## Calculated lattice parameter b and formation energy of crystals of space group Pmma that contain nitrogen

The table lists lattice parameter b and formation energy for 6 crystals of space group Pmma that contain nitrogen, calculated with PET-OMat-S in UPET.

```
crystal,b (Å),formation energy (eV/atom)
ZrHfTiAlN,3.23,-0.9926
CrWN2,2.78,-0.3831
TaNbCN,3.05,-0.8157
WMoN2,2.84,-0.3801
VWN2,2.80,-0.6882
ZrWN2,2.96,-0.8156
```

The highest formation energy in the table belongs to WMoN2 (-0.3801 eV/atom), the lowest to ZrHfTiAlN (-0.9926 eV/atom). Crystals with a higher formation energy tend to have a smaller lattice parameter b. The tendency does not hold for WMoN2 compared with CrWN2. With formation energy values of -0.3801 eV/atom and -0.3831 eV/atom, their lattice parameters b are 2.84 Å and 2.78 Å, so the lattice parameter b of WMoN2 is larger.